Effective hole mass and mean nearest-neighbour distance in crystals of four elements

Below are 15 crystals of four elements. For each, the table gives effective hole mass and mean nearest-neighbour distance, calculated with PBEsol in VASP 6.6.1.

```
crystal                hole mass (mₑ)  mean nearest-neighbour distance (Å)
Sc6AlIn3N10 (Pm)                 0.57                               2.2091
SnPbCl2O (Pmmn)                  0.91                               2.4847
SrCaTi2O6 (Imm2)                 1.78                               2.0249
Sc3Al3WO12 (R3)                  5.89                               1.9054
GaInTeS2 (Imm2)                  0.53                               2.4065
ZrCdAu6S6 (R3)                   1.43                               2.3702
ZnIn2Te3Se (Cm)                  0.17                               2.5924
Mg6Cd2Se3S5 (P3m1)               0.43                               2.4825
YScAl2O6 (R32)                   0.92                               1.9306
K2LaScTe4 (C2/m)                 0.36                               3.1139
Ba3CaTa2O9 (P6_3/mmc)            2.68                               2.1540
ZnCdBi4Se8 (C2)                  0.41                               2.6704
ZnCd2HgS4 (Amm2)                 0.22                               2.4296
AlGaHgSe2 (C2/m)                 0.32                               2.6946
Al3GaB2P6 (P31m)                 0.40                               2.1346
```

There is a tendency here. Crystals with a larger effective hole mass mostly show a smaller mean nearest-neighbour distance. One exception is SnPbCl2O compared with Al3GaB2P6. The effective hole mass of SnPbCl2O is larger (0.91 mₑ against 0.40 mₑ). Its mean nearest-neighbour distance, 2.4847 Å, is still larger than the 2.1346 Å of Al3GaB2P6.

Calculations of this kind do not show whether all of these crystals can be made. Some exist only on paper.